Below are formation energy, density and volume per atom of 14 crystals that contain germanium. All values come from PBE calculations in Quantum ESPRESSO 7.5.

```
crystal             formation energy (eV/atom)  density (g/cm³)  volume per atom (Å³)
LiGeBO4 (I-4)                           -2.093             3.54                 10.34
RbAgGeF6 (P3m1)                         -2.309             4.09                 17.16
Si3Ge3Sn2 (P3m1)                         0.130             4.45                 25.14
Ba6GeTeN2 (P-6m2)                       -0.753             5.23                 33.38
Ti2SiGe (C2/m)                          -0.497             5.28                 15.46
Ti3GeC2 (P6_3/mmc)                      -0.899             5.37                 12.38
Zr2SiGeO8 (I-4)                         -2.761             5.46                 10.42
GeSnSe2 (P4/mmm)                        -0.286             5.72                 25.36
Zr3GeO8 (Amm2)                          -2.844             5.76                 11.39
GeSn3Pb2 (Imm2)                          0.147             6.32                 36.91
GePbSeS (P4/mmm)                        -0.279             6.37                 25.47
InGe (CsCl type)                         0.222             6.70                 23.21
Ta3Si4Ge2 (C2)                          -0.368             9.69                 15.24
PtGe2 (I4/mmm)                           0.017            10.72                 17.58
```

Of the crystals listed, GeSn3Pb2 has the largest volume per atom (36.91 Å³) and LiGeBO4 the smallest volume per atom (10.34 Å³). In most cases, the formation energy increases as the volume per atom does. Against this tendency, Ba6GeTeN2 has a larger volume per atom than PtGe2 (33.38 Å³ against 17.58 Å³) and still a lower formation energy (-0.753 eV/atom against 0.017 eV/atom). The 3 crystals that contain oxygen have a mean volume per atom of 10.72 Å³, the others one of 22.48 Å³.